In the table, calculated values of the maximum shift of a host atom and density of states near the Fermi level are given for 9 silicon vacancies. The calculations were performed with VASP at the PBEsol level.

| crystal | crystal structure | defect | max. shift of a host atom (Å) | DOS within 0.4 eV of the Fermi level (states/eV per atom) |
|---|---|---|---|---|
| NiPdSi4 | R-3m | Si vacancy (10-fold site), cell of 23 atoms | 0.117 | 0.289 |
| Y3Si2F | P-4m2 | Si vacancy, cell of 23 atoms | 0.838 | 0.739 |
| Si7C | P-4m2 | Si vacancy (site 3 of 4), cell of 31 atoms | 0.400 | 0.200 |
| TiNiSi2 | P4/mmm | Si vacancy (site 2 of 2), cell of 31 atoms | 1.693 | 0.538 |
| Pt2Si | P-62m | Si vacancy (9-fold site), cell of 26 atoms | 0.249 | 0.373 |
| SiGe3Sn4 | P3m1 | Si vacancy, cell of 31 atoms | 1.929 | 0.262 |
| CaSi2 | R-3m | Si vacancy (site 2 of 2), cell of 23 atoms | 0.117 | 0.274 |
| Li15Si4 | I-43d | Si vacancy, cell of 37 atoms | 0.199 | 0.195 |
| Si3C | R-3m | Si vacancy (next to 4 Si), cell of 31 atoms | 0.455 | 0.208 |

From the values obtained, no clear connection between the density of states near the Fermi level and the maximum shift of a host atom is found. Of all entries, the Si vacancy in Y3Si2F has the highest density of states near the Fermi level and the Si vacancy in Li15Si4 the lowest, with 0.739 states/eV per atom and 0.195 states/eV per atom respectively.